This table contains calculated density and volume per atom for 9 crystals of four elements. Method: SevenNet-0. Code: SevenNet. The column of mean atomic mass is obtained directly from the composition.

| crystal | structure | density (g/cm³) | volume per atom (Å³) | mean atomic mass (u) |
|---|---|---|---|---|
| MnNiRhSn | F-43m | 9.38 | 14.8 | 84 |
| Ba2TaBiO6 | Pmm2 | 6.92 | 18.3 | 76 |
| Sr2ScBiO6 | Imm2 | 5.96 | 14.6 | 53 |
| BaSrZr2O6 | P4/mmm | 5.54 | 15.1 | 50 |
| LaAl2BiO6 | P4/mmm | 7.56 | 10.9 | 50 |
| LiGaW2O8 | P2/c | 7.01 | 11.3 | 48 |
| CoNiPd2Si8 | Pmmm | 5.21 | 14.8 | 46 |
| NaLi7HfO6 | P1 | 3.92 | 9.8 | 23 |
| NaLiAl2O4 | C2/m | 3.35 | 9.2 | 18 |

Of the crystals listed, MnNiRhSn has the highest density (9.38 g/cm³) and NaLiAl2O4 the lowest (3.35 g/cm³). Crystals with a higher mean atomic mass tend to have a higher density. Counter to this, Ba2TaBiO6 combines a higher mean atomic mass than LaAl2BiO6 (76 u against 50 u) with a lower density (6.92 g/cm³ against 7.56 g/cm³). Although its atoms are heavier, Ba2TaBiO6 is less dense than LaAl2BiO6. The reason is the volume per atom, which is 18.3 Å³ for Ba2TaBiO6 and 10.9 Å³ for LaAl2BiO6.